**Results for films with (010) faces: electron affinity, band gap and ionisation energy**

The table below lists electron affinity, band gap and ionisation energy for 6 films with (010) faces, all calculated with RPBE in Quantum ESPRESSO. All structures used here come from an earlier relaxation with PBE.

```
crystal,crystal structure,film,electron affinity (eV),band gap (eV),ionisation energy (eV)
CsRbAu2Se2(010),–,"11 Å, Rb at the surface",2.3,1.61,3.91
TaNbSe3(010),P2_1/m,5.2 Å,4.2,0.41,4.57
Cs3RbAg2Au6Se6(010),–,"11 Å, Ag at the surface",3.4,1.09,4.46
LiBC5(010),Amm2,7.6 Å,4.5,0.69,5.22
YScInN3(010),–,"7 Å, Y at the surface",2.5,1.26,3.73
Lu2YSc3In3N9(010),–,"7 Å, Lu at the surface",2.6,1.25,3.89
```

Sorting by ionisation energy mostly sorts by electron affinity as well: crystals with a higher ionisation energy generally show a larger electron affinity. The trend breaks for CsRbAu2Se2(010) and YScInN3(010). With 3.91 eV against 3.73 eV, the ionisation energy of CsRbAu2Se2(010) is higher, while its electron affinity of 2.3 eV is smaller than the 2.5 eV of YScInN3(010).